The effective hole mass and band gap of the 8 crystals that contain caesium in the following table are calculated values, obtained with PBE as implemented in GPAW. The calculations start from structures that had already been relaxed with PBEsol. Unlike the other columns, the mean atomic mass is derived from the formula rather than calculated.

| crystal | mean atomic mass (u) | hole mass (mₑ) | band gap (eV) |
|---|---|---|---|
| Cs2ScTlCl6 (Fm-3m) | 72.8 | 0.661 | 3.289 |
| Cs2Ge2I3Cl3 (P-4m2) | 89.8 | 0.046 | 0.411 |
| CsRbSI3Br3 (R3m) | 96.8 | 0.865 | 0.680 |
| CsSnIBrCl (Pmmm) | 98.8 | 0.359 | 1.370 |
| Cs2SeI3Br3 (R3m) | 107.2 | 1.053 | 1.107 |
| CsSnI2Cl (Pmmm) | 108.2 | 0.339 | 1.588 |
| CsInTe3 (P2_1/c) | 126.1 | 1.158 | 1.076 |
| Cs2Pb2I3Br3 (Cmmm) | 130.1 | 0.151 | 1.324 |

At one end of the range stands CsInTe3, whose effective hole mass of 1.158 mₑ is the largest in the table, and at the other end Cs2Ge2I3Cl3, with 0.046 mₑ. Within this set, knowing the effective hole mass of a crystal says little about its mean atomic mass. Averaged over the 4 entries that contain chlorine, the effective hole mass is 0.351 mₑ, compared with 0.807 mₑ for the rest.